## Calculated ionisation energy, electron affinity and minimum direct gap of films with (110) faces

For 11 films with (110) faces, the ionisation energy, electron affinity and minimum direct gap given below were obtained from PBE calculations carried out in GPAW 26.7.0. All values refer to crystal structures that had been relaxed with PBEsol in an earlier step.

```
crystal,crystal structure,film,ionisation energy (eV),electron affinity (eV),minimum direct gap (eV)
ZrHfO4(110),I4_1/a,7.1 Å,5.8,2.2,3.61
MgO(110),rock salt,7.4 Å,4.6,2.6,1.96
LiZnN(110),half-Heusler,10.3 Å,3.7,3.0,0.63
TiC(110),zinc blende,10.0 Å,3.6,3.3,0.48
GaCuSe2(110),I-42d,4.0 Å,5.3,3.4,1.95
GeSnSeS(110),Pmc2_1,5.8 Å,4.7,3.5,1.28
SiSn(110),zinc blende,"10.6 Å, H-capped",4.5,3.5,1.10
GaSb(110),zinc blende,10.8 Å,4.3,3.8,0.86
CdSnAs2(110),I-42d,8.6 Å,4.9,4.3,0.77
Cd2As2O7(110),C2/m,10.9 Å,7.1,5.2,2.13
HfSnS4(110),Imma,7.7 Å,6.2,5.2,0.95
```

Among these crystals, ZrHfO4(110) has the largest minimum direct gap (3.61 eV) and TiC(110) the smallest minimum direct gap (0.48 eV). Ionisation energy and minimum direct gap are positively correlated in this set: crystals whose ionisation energy is higher mostly have a larger minimum direct gap. This does not apply to every pair. HfSnS4(110) has a higher ionisation energy than MgO(110) (6.2 eV and 4.6 eV) and nevertheless a smaller minimum direct gap (0.95 eV and 1.96 eV).